**Minimum optical phonon frequency, mean nearest-neighbour distance and density of crystals of three elements**

Calculations with PET-OMAD-S in UPET gave minimum optical phonon frequency, mean nearest-neighbour distance and density for 6 crystals of three elements, as tabulated below.

<table>
<tr><th>crystal</th><th>structure</th><th>min. optical phonon at Γ (cm⁻¹)</th><th>mean nearest-neighbour distance (Å)</th><th>density (g/cm³)</th></tr>
<tr><td>Nb7MoN8</td><td>Pmmm</td><td>-315</td><td>2.1728</td><td>8.54</td></tr>
<tr><td>LaIrP</td><td>I4_1md</td><td>-27</td><td>2.5870</td><td>9.90</td></tr>
<tr><td>VMoSe5</td><td>I4mm</td><td>-26</td><td>2.3114</td><td>3.74</td></tr>
<tr><td>Al2Cu4Pt</td><td>R3m</td><td>51</td><td>2.5352</td><td>9.10</td></tr>
<tr><td>Na2CdPb</td><td>F-43m</td><td>75</td><td>3.1808</td><td>6.13</td></tr>
<tr><td>ZnPt2Sn</td><td>F-43m</td><td>94</td><td>2.7587</td><td>14.75</td></tr>
</table>

ZnPt2Sn has the highest minimum optical phonon frequency, 94 cm⁻¹, and Nb7MoN8 the lowest, -315 cm⁻¹. The table shows a tendency for minimum optical phonon frequency to be higher where mean nearest-neighbour distance is larger. Compare LaIrP and VMoSe5: LaIrP has the larger mean nearest-neighbour distance (2.5870 Å, 2.3114 Å), yet its minimum optical phonon frequency of -27 cm⁻¹ is lower than that of VMoSe5, -26 cm⁻¹.

A negative value in the phonon column marks an imaginary frequency. This means the structure does not hold in this form.